For 11 crystals of space group P4mm, the degree of spin polarisation near the Fermi level and maximum atomic spin moment were calculated with SCAN in VASP 6.6.1, and the results are collected in the table. The structures used here were not relaxed with the same method. They had been relaxed with PBE first. Do not count the mean atomic mass among the results. You can work it out from the formula.

```
crystal,degree of spin polarisation (%),mean atomic mass (u),max. spin moment of an atom (μB)
CoNiPdPt,70.25,104.8,2.19
MnCoNiPt,59.49,91.9,3.51
CoNiCuPt,58.36,94.1,2.05
Fe2Co3Ni3,54.67,58.1,3.05
Co3Ni3Cu2,52.42,60.0,1.96
CoCu2Ag3,48.81,84.9,1.99
Mn2Co3Ni3,45.99,57.8,3.60
AlCoAgPt,36.90,97.2,1.56
Co3Ni3Ru2,32.38,69.4,2.02
BaYCuAgO5,25.99,53.1,0.32
ZnCoNiSn,17.97,75.4,1.31
```

For Mn2Co3Ni3 the maximum atomic spin moment is 3.60 μB. No crystal in the table goes above that. For BaYCuAgO5 it is 0.32 μB, and none goes below. The maximum atomic spin moment and the degree of spin polarisation near the Fermi level tend to rise together in this table. A crystal with a larger maximum atomic spin moment will most often have a higher degree of spin polarisation near the Fermi level. A few may break the pattern. Here is a case that breaks the rule. Mn2Co3Ni3 has a maximum atomic spin moment of 3.60 μB, CoNiCuPt one of 2.05 μB. So the maximum atomic spin moment is larger for Mn2Co3Ni3. Its degree of spin polarisation near the Fermi level is 45.99 %, though, and that is lower than 58.36 % for CoNiCuPt. Now group the crystals. Take the 8 that contain nickel. Their maximum atomic spin moment averages 2.46 μB. For the rest, the average is 1.29 μB. CoNiCuPt and Co3Ni3Ru2 have nearly equal maximum atomic spin moment, 2.05 μB and 2.02 μB. Yet for CoNiCuPt the degree of spin polarisation near the Fermi level is 58.36 %, and for Co3Ni3Ru2 it is 32.38 %.